## Crystals of space group P3m1 that contain selenium: band gaps

For 6 crystals of space group P3m1 that contain selenium, the following table gives the band gaps as calculated with B3PW91 in PySCF. The atomic positions and cell shapes were relaxed in advance, using PBE. We did not calculate the mean atomic mass. It is simply worked out from the chemical formula.

\begin{tabular}{lrr}
\hline
crystal & band gap (eV) & mean atomic mass (u) \\
\hline
Zn3Te2Se & 1.7 & 88 \\
HgCdSe2 & 0.0 & 118 \\
Cd2TeSe & 1.2 & 108 \\
InSbSe2 & 1.7 & 99 \\
Cd3Te2Se & 1.3 & 112 \\
Hg3Te2Se & 0.0 & 156 \\
\hline
\end{tabular}

With only one element changing down its group, the band gap drops steadily: Zn3Te2Se 1.7 eV, Cd3Te2Se 1.3 eV, Hg3Te2Se 0.0 eV. The mean atomic mass and the band gap mostly pull in opposite directions here: a higher mean atomic mass usually comes with a smaller band gap. Not all crystals follow this pattern. The mean atomic mass is higher for Cd3Te2Se (112 u) than for Cd2TeSe (108 u), whereas the band gap of Cd3Te2Se (1.3 eV) is larger than that of Cd2TeSe (1.2 eV).